We run BLYP calculations in SIESTA on 10 crystals of space group Fm-3m and collect their mean nearest-neighbour distance and band gap in the table below. The formula alone fixes the mean atomic mass, so that column needs no calculation.

| crystal | mean nearest-neighbour distance (Å) | band gap (eV) | mean atomic mass (u) |
|---|---|---|---|
| Ba2LaNbO6 | 2.288 | 2.9 | 60.2 |
| Mg2FeH6 | 1.722 | 2.0 | 12.3 |
| K2NaCrF6 | 2.183 | 2.4 | 26.7 |
| Li3Ag | 2.801 | 0.0 | 32.2 |
| Cs3ScCl6 | 2.908 | 4.0 | 65.6 |
| K2SiF6 | 1.999 | 7.3 | 24.5 |
| Rb3ScCl6 | 2.863 | 3.9 | 51.4 |
| Ba2ScNbO6 | 2.236 | 2.6 | 50.9 |
| Ba2YNbO6 | 2.260 | 2.8 | 55.2 |
| Rb2NaFeF6 | 2.237 | 1.7 | 36.4 |

The table shows a clear tendency. Crystals whose mean nearest-neighbour distance is larger mostly have a mean atomic mass that is higher too. Li3Ag breaks this: its mean nearest-neighbour distance is 2.801 Å against 2.236 Å for Ba2ScNbO6, so it has the larger mean nearest-neighbour distance, yet its mean atomic mass of 32.2 u is lower than the 50.9 u of Ba2ScNbO6.

Band gaps from BLYP usually come out smaller than measured ones.